Calculations with r2SCAN in the unnamed plane-wave code gave the change in volume per atom, density of states near the Fermi level and distance to the site's neighbours of the 11 point defects in crystals that contain aluminium shown below.

| crystal | crystal structure | defect | change in volume (%) | DOS within 0.4 eV of the Fermi level (states/eV per atom) | mean distance to neighbours (Å) |
|---|---|---|---|---|---|
| TiTaAl2 | C2/m | Pb-doped, cell of 36 atoms | 1.4 | 0.54 | 2.92 |
| AlCo | CsCl type | Si-doped, cell of 32 atoms | −0.7 | 0.52 | 2.39 |
| Al2Cu | I4/mcm | 25% Nb | 8.1 | 0.39 | 2.69 |
| AlIr | CsCl type | 3.12% Pb | 1.4 | 0.39 | 2.69 |
| Mn3Al10 | P6_3/mmc | Re-doped, cell of 26 atoms | 1.7 | 0.39 | 2.65 |
| MnAl12 | Im-3 | Fe-doped, cell of 52 atoms | −0.1 | 0.27 | 2.64 |
| Al5Mo | P6_322 | V-doped, cell of 36 atoms | −0.2 | 0.21 | 2.76 |
| AlCu | C2/m | 6.67% Sn | 2.2 | 0.20 | 2.78 |
| Al3CuPt | P3m1 | Fe-doped, +2% biaxial strain in the (0001) plane, cell of 45 atoms | −0.4 | 0.20 | 2.58 |
| AlP | NiAs type | 2.78% Si | 0.4 | 0.17 | 2.58 |
| AlPt | P2_13 | 6.25% Mn | 0.5 | 0.16 | 2.70 |

Within this set, the change in volume per atom does not follow the density of states near the Fermi level in any recognizable way. At the two ends of the range in density of states near the Fermi level stand Pb-doped TiTaAl2, with 0.54 states/eV per atom, and AlPt with 6.25% Mn, with 0.16 states/eV per atom.